Maximum atomic spin moment and formation energy across crystals of four elements

The rows hold 6 crystals of four elements. Their maximum atomic spin moment and formation energy are calculated values, obtained with PBE in SIESTA 5.4.2. Mean atomic masses follow from the formulas. They are not results of the calculations.

```
crystal,structure,max. spin moment of an atom (μB),mean atomic mass (u),formation energy (eV/atom)
Mn2CoPdSb2,R3m,3.91,86.46,-0.1175
MnNiPtRu,Pmmm,3.14,102.45,-0.0996
TiTaCoRu,P4mm,1.33,97.20,-0.3971
NaTi4BiO8,R3m,0.56,39.39,-2.4431
Ba2YNi4O8,Cmmm,0.41,48.42,-1.8022
TaCo5IrMo,Amm2,0.63,95.47,-0.1880
```

Formation energy and maximum atomic spin moment go together, as a rule. A higher formation energy mostly comes with a larger maximum atomic spin moment. MnNiPtRu breaks the tendency. With -0.0996 eV/atom, its formation energy is higher than the -0.1175 eV/atom of Mn2CoPdSb2. Its maximum atomic spin moment of 3.14 μB is smaller than the 3.91 μB of Mn2CoPdSb2. At the top for maximum atomic spin moment stands Mn2CoPdSb2, with 3.91 μB. At the bottom stands Ba2YNi4O8, with 0.41 μB.